# Elastic constant C11, density of states near the Fermi level, elastic constant C12 and transverse speed of sound across crystals that contain niobium

Below are calculated values of the elastic constant C11, density of states near the Fermi level, elastic constant C12 and transverse speed of sound for 9 crystals that contain niobium. The method throughout was PBE, run in GPAW.

| crystal | structure | C11 (GPa) | DOS within 0.2 eV of the Fermi level (states/eV per atom) | C12 (GPa) | transverse speed of sound (km/s) |
|---|---|---|---|---|---|
| NbNiSi | half-Heusler | 264.6 | 0.96 | 134 | 3.304 |
| NbCu | P4/mmm | 233.4 | 0.87 | 126 | 2.490 |
| NbRe2 | I4/mmm | 456.2 | 0.80 | 218 | 2.852 |
| TaNbGe2 | P4/mmm | 224.8 | 0.70 | 175 | 2.451 |
| TaNbSi | P3m1 | 204.3 | 0.49 | 116 | 1.997 |
| NbZn3 | Cu3Au type | 195.3 | 0.36 | 88 | 3.051 |
| HfNbC2 | P4/mmm | 524.9 | 0.30 | 172 | 4.428 |
| BaNbO3 | cubic perovskite | 312.5 | 0.26 | 99 | 3.711 |
| NbAlRu2 | Heusler | 399.5 | 0.07 | 146 | 3.617 |

Transverse speed of sound and elastic constant C11 broadly go together here: a higher transverse speed of sound usually comes with a higher elastic constant C11. It does not hold for NbNiSi against NbRe2: transverse speed of sound 3.304 km/s against 2.852 km/s, but elastic constant C11 264.6 GPa against 456.2 GPa, so the elastic constant C11 of NbNiSi is lower. Of the crystals listed, HfNbC2 has the highest transverse speed of sound, at 4.428 km/s, whilst TaNbSi has the lowest, at 1.997 km/s.